Calculated volume per atom and minimum direct gap for crystals of four elements

The table lists 19 crystals of four elements with their volume per atom and minimum direct gap. We calculated these values with vdW-DF-cx, using VASP. The mean atomic mass column requires no calculation. The formula alone determines it.

```
crystal     structure  volume per atom (Å³)  minimum direct gap (eV)  mean atomic mass (u)
TaInPb2O6      P4/mmm                 13.82                     2.32                  80.6
HfSi2GeO8        Imm2                  9.46                     2.81                  36.3
AlGa2InSe4       P3m1                 25.68                     0.89                  74.6
AlGa2InTe4       P3m1                 31.42                     0.60                  99.0
Ca2TaInO6      P4/mmm                 13.38                     2.74                  47.2
AlGaBP3          P3m1                 17.47                     1.02                  33.4
TaInGe2O6      P4/mmm                 13.23                     1.65                  53.7
TaInSn2O6      P4/mmm                 13.67                     1.78                  62.9
Al4TeSe2S        P3m1                 25.43                     1.33                  53.2
Y2Sc2InN5        C2/m                 12.82                     1.25                  45.3
Si2GeSn3N8         Cm                 11.16                     1.08                  42.6
SrTiSeO2         Pmm2                 17.48                     1.19                  49.3
In4TeSe2S        P3m1                 29.95                     0.29                  97.1
AlGaInP3         P3m1                 22.08                     1.07                  50.7
Ga4TeSe2S        P3m1                 25.00                     0.54                  74.6
TiGeSeO2         Pmm2                 15.69                     0.58                  46.3
Sc2Al2InN5       C2/m                 10.44                     1.97                  32.9
AlGaTlP3         P3m1                 22.53                     0.47                  65.7
HfTiSi2C4        P3m1                 12.34                     1.01                  41.3
```

The volume per atom spans from 9.46 Å³ for HfSi2GeO8 to 31.42 Å³ for AlGa2InTe4. A larger volume per atom usually goes with a higher mean atomic mass in this set. Al4TeSe2S and TaInPb2O6 form an exception. Al4TeSe2S leads in volume per atom, with 25.43 Å³ against 13.82 Å³. Its mean atomic mass is lower nonetheless, with 53.2 u against 80.6 u. AlGaBP3 and TaInGe2O6 form one more exception. The larger volume per atom belongs to AlGaBP3 (17.47 Å³, compared with 13.23 Å³ for TaInGe2O6). The mean atomic mass of AlGaBP3, at 33.4 u, is lower than the 53.7 u found for TaInGe2O6. Moving one element down its group gives Al4TeSe2S 25.43 Å³, Ga4TeSe2S 25.00 Å³, In4TeSe2S 29.95 Å³. The volume per atom is not monotonic along this series. The mean volume per atom is 27.95 Å³ over the 4 crystals that contain tellurium. It is 15.42 Å³ over the remaining crystals.

Some of these crystals exist only on paper. The calculations do not show which of them can be made.